For 9 crystals of two elements we calculated the maximum zone-centre phonon frequency without LO shift and minimum direct gap with HISS, running the unnamed code, and the results are summarised below.

| crystal | max. phonon at Γ, no LO shift (cm⁻¹) | minimum direct gap (eV) |
|---|---|---|
| MgO2 (Pa-3) | 1050.0 | 8.14 |
| TiO2 (P4_2/mnm) | 858.5 | 4.20 |
| CdO (wurtzite) | 480.2 | 1.88 |
| CdO (rock salt) | 258.5 | 3.40 |
| GeS2 (I-42d) | 429.9 | 4.60 |
| Li3N (ReO3 type) | 697.4 | 3.16 |
| PbS (rock salt) | 22.7 | 0.99 |
| Mg2Si (antifluorite) | 285.3 | 2.92 |
| BN (zinc blende) | 1112.8 | 11.71 |

The minimum direct gap ranges from 0.99 eV for PbS to 11.71 eV for BN. The maximum zone-centre phonon frequency without LO shift generally follows the minimum direct gap: where one is larger, the other is usually higher. The tendency does not hold for CdO (rock salt) against CdO (wurtzite): the minimum direct gap is larger for CdO (rock salt) (3.40 eV against 1.88 eV), whereas its maximum zone-centre phonon frequency without LO shift is lower (258.5 cm⁻¹ against 480.2 cm⁻¹).